### Crystals that contain oxygen: calculated formation energy, volume per atom and minimum optical phonon frequency

Calculations with MACE-MPA-0 in MACE 0.3.16 supply the formation energy, volume per atom and minimum optical phonon frequency of the 6 crystals that contain oxygen gathered in the following table. Unlike the other columns, the mean atomic mass comes from the formula, not from the calculations.

| crystal | structure | formation energy (eV/atom) | volume per atom (Å³) | min. optical phonon at Γ (cm⁻¹) | mean atomic mass (u) |
|---|---|---|---|---|---|
| Si3SnO8 | P3m1 | −2.500 | 19.76 | −207.2 | 27.6 |
| SrNb2Sn3O9 | P-3m1 | −2.130 | 16.37 | −173.9 | 51.6 |
| Ba2Ca2MgPd3O8 | P4/mmm | −1.804 | 16.32 | −100.2 | 51.6 |
| SnCO4 | P321 | −0.873 | 14.52 | −503.5 | 32.5 |
| ZrTi2NbO8 | I-4m2 | −3.013 | 12.33 | 101.2 | 34.0 |
| SrLi8MgB4O12 | P2/m | −2.517 | 10.25 | 81.6 | 15.5 |

- With 101.2 cm⁻¹, ZrTi2NbO8 has the highest minimum optical phonon frequency in the table, and SnCO4 has the lowest, at −503.5 cm⁻¹.
- Where the formation energy is higher, the minimum optical phonon frequency is usually lower.
- An exception appears with Ba2Ca2MgPd3O8 and Si3SnO8. Although Ba2Ca2MgPd3O8 has the higher formation energy (−1.804 eV/atom against −2.500 eV/atom), its minimum optical phonon frequency of −100.2 cm⁻¹ is higher than the −207.2 cm⁻¹ of Si3SnO8.
- On average, the minimum optical phonon frequency is −294.9 cm⁻¹ for the 3 crystals that contain tin, against 27.5 cm⁻¹ for the rest.

Imaginary phonon frequencies appear in the table with a negative sign. Their presence implies that the structure is not stable in this form.